So what's in the table: 8 sheets that contain sulfur, with layer spacing and energy above the bulk for each, worked out using PET-OMat-S+D3(BJ) in UPET 0.3.1.

```
crystal         form  layer spacing (Å)  energy above the bulk (J/m²)
GeSn2Se5S   2 layers             6.0421                          0.38
W2Mo2Te3S5  2 layers             6.8481                          0.48
HfSn3Se4S4  2 layers             5.9868                          0.35
Mo3TeSeS4   3 layers             6.3781                          0.54
TaReS4      3 layers             6.0519                          0.55
GeSn3Se4S4  2 layers             5.9575                          0.35
SnS2        5 layers             5.8168                          0.33
W2SeS3      4 layers             6.2153                          0.57
```

Roughly speaking, crystals with a higher energy above the bulk tend to have a larger layer spacing too. It doesn't hold for TaReS4 compared with W2Mo2Te3S5. Its energy above the bulk is higher (0.55 J/m² against 0.48 J/m²), yet its layer spacing, at 6.0519 Å, is smaller than that of W2Mo2Te3S5, at 6.8481 Å. Of the crystals listed, 4 contain tin. Their energy above the bulk averages 0.35 J/m², against 0.54 J/m² for the remaining ones.